This page collects lattice parameter a and shear modulus for 7 crystals of space group F-43m that contain fluorine. All values come from PBEsol calculations in GPAW 26.7.0.

```
crystal   a (Å)  shear modulus (GPa)
RbKNiF6    8.25                   10
NaTlGeF6   8.29                   14
CsRbMnF6   8.71                    7
CsKPtF6    8.72                    8
CsKPdF6    8.69                    7
CsNaGeF6   8.50                   10
CsKNiF6    8.55                    8
```

The lattice parameter a ranges from 8.25 Å for RbKNiF6 to 8.72 Å for CsKPtF6. Most crystals that have a higher shear modulus show a smaller lattice parameter a. The tendency does not hold for CsKPtF6 and CsKPdF6. With 8 GPa against 7 GPa, CsKPtF6 has the higher shear modulus, yet its lattice parameter a (8.72 Å) is larger than that of CsKPdF6 (8.69 Å). We see a steady rise of the lattice parameter a in the series CsKNiF6 8.55 Å, CsKPdF6 8.69 Å, CsKPtF6 8.72 Å, in which one element moves down its group.